Below are 13 crystals of space group P-43m with their longitudinal speed of sound and elastic constant C44. Each value was computed in VASP at the PBEsol level.

```
crystal      longitudinal speed of sound (km/s)  C44 (GPa)
Au4BrN                                      2.7        3.4
Rb4MoS4                                     2.9        6.8
Mg3PbSe4                                    3.4        3.8
MgMn3Te4                                    3.5       14.5
MgBe3Te4                                    4.3       32.2
Ti4PdPt3Sn4                                 4.8       68.2
Ti4PdPt3Ge4                                 5.1       83.4
Be4Te3O                                     5.2       61.4
Ti4PdPt3Si4                                 5.7       93.8
Si7Ge                                       7.9       72.6
B4SbP3                                      8.9      152.7
Ge3C5                                       9.0      220.9
SnC7                                       10.3      223.6
```

In most cases, where the longitudinal speed of sound is higher, the elastic constant C44 is higher. Not all pairs follow the trend. Mg3PbSe4 has a higher longitudinal speed of sound than Rb4MoS4 (3.4 km/s vs. 2.9 km/s). Its elastic constant C44 is lower, though: 3.8 GPa vs. 6.8 GPa. The 3 crystals that contain magnesium have a mean longitudinal speed of sound of 3.7 km/s. The rest average 6.2 km/s. These results say nothing about whether each crystal can be made. Some of the crystals are only known on paper.